The transverse speed of sound and maximum zone-centre phonon frequency without LO shift of 10 crystals that contain aluminium were calculated with UPET 0.3.1 at the PET-OMat-S level and are collected in the table.

```
crystal	structure	transverse speed of sound (km/s)	max. phonon at Γ, no LO shift (cm⁻¹)
AlGa6As4P3	R3m	3.1	368
Al2Ni3Sb2	Cm	2.7	299
Y4AlGaSb6	Pm	1.4	302
Hf2AlN	P6_3/mmc	3.1	526
CrAlB3	Cm	5.9	807
LaAlAu3Ge	P2/m	1.6	282
Sc2AlN3	Immm	5.9	613
NbAlBi	Cc	2.2	301
Al4CoNiPt2	P4/mmm	2.6	427
Ta2AlIr	Pmmm	2.4	318
```

On the whole, the transverse speed of sound is higher where the maximum zone-centre phonon frequency without LO shift is higher. Compare Y4AlGaSb6 and Al2Ni3Sb2: 302 cm⁻¹ against 299 cm⁻¹ for the maximum zone-centre phonon frequency without LO shift, but 1.4 km/s against 2.7 km/s for the transverse speed of sound, so the transverse speed of sound of Y4AlGaSb6 is lower despite its higher maximum zone-centre phonon frequency without LO shift.